For 15 crystals of three elements I calculated the mean nearest-neighbour distance and density with PBEsol, using VASP. The results are in the table. The mean atomic mass did not need a calculation and simply followed from the chemical formula.

```
crystal    structure  mean nearest-neighbour distance (Å)  mean atomic mass (u)  density (g/cm³)
Pb6Te5Se       P-3m1                                 3.18                   163            8.325
Li2MgSn     P6_3/mmc                                 2.80                    39            3.064
HfAlPd2      Heusler                                 2.75                   105           10.866
ScAuGe      P4_2/mmc                                 2.74                   105            8.409
BaRu2As2      I4/mmm                                 2.61                    98            7.845
Ga6CoCu        P-6m2                                 2.50                    68            7.372
Hf4Co4Si7     I4/mmm                                 2.45                    76            9.405
MnAlCo2     P4_2/mmc                                 2.42                    50            7.435
Mg3PN          Pm-3m                                 2.25                    24            2.739
Hf4CN           Cmmm                                 2.23                   123           13.242
W3Mo2C5           Cm                                 2.19                    80           12.999
Ca2CdN2       I4/mmm                                 2.18                    44            4.347
Ti3Mo2N5        R-3m                                 2.10                    41            7.082
Si3Pb3N8          R3                                 1.84                    58            7.575
SiGe2C3           Cm                                 1.77                    35            4.357
```

In terms of density, Hf4CN was at the top with 13.242 g/cm³ and Mg3PN at the bottom with 2.739 g/cm³. Crystals with a higher density mostly had a higher mean atomic mass as well. One exception was W3Mo2C5: its density was higher than that of Pb6Te5Se (12.999 g/cm³ against 8.325 g/cm³), yet its mean atomic mass was lower (80 u against 163 u). The lower density of Pb6Te5Se despite its heavier atoms came down to volume. Each atom occupied 32.58 Å³ in Pb6Te5Se but only 10.26 Å³ in W3Mo2C5, and density is mean atomic mass divided by volume per atom. A close pair in density was Pb6Te5Se and ScAuGe, at 8.325 g/cm³ and 8.409 g/cm³. Their mean atomic mass was not close at all: 163 u and 105 u.